### Calculated refractive indices at 589 nm with excitons for crystals of space group I-42d

For 14 crystals of space group I-42d, the refractive indices at 589 nm with excitons were calculated with HSE06+BSE in VASP. The results are listed in the table below. The crystal structures were relaxed beforehand with HSE06. The mean atomic masses are determined by the formulas, not by the calculations.

| crystal | refractive index at 589 nm, with excitons | mean atomic mass (u) |
|---|---|---|
| SnO2 | 1.86 | 50.2 |
| CO2 | 1.76 | 14.7 |
| GeS2 | 2.56 | 45.6 |
| LiBS2 | 2.48 | 20.5 |
| ZnCN2 | 1.98 | 26.4 |
| LiGaS2 | 2.40 | 35.2 |
| AgBS2 | 2.85 | 45.7 |
| Mg2GeO4 | 1.78 | 26.5 |
| SiO2 | 1.50 | 20.0 |
| BeGeN2 | 2.29 | 27.4 |
| AlCuS2 | 2.56 | 38.7 |
| MgCN2 | 1.78 | 16.1 |
| BeCN2 | 2.16 | 12.3 |
| LiGaSe2 | 2.69 | 58.7 |

As a rule, a higher mean atomic mass goes with a higher refractive index at 589 nm with excitons, though not in every case. SnO2 and LiBS2 run against this tendency. Although the mean atomic mass of SnO2 is higher, 50.2 u as against 20.5 u, its refractive index at 589 nm with excitons (1.86) is lower than that of LiBS2 (2.48). A further case is given by Mg2GeO4, whose mean atomic mass is 26.5 u and thus higher than that of BeCN2 (12.3 u). Its refractive index at 589 nm with excitons, however, is lower: 1.78 for Mg2GeO4 against 2.16 for BeCN2. Averaged over the 4 crystals that contain oxygen, the refractive index at 589 nm with excitons is 1.73, compared with 2.38 for the rest.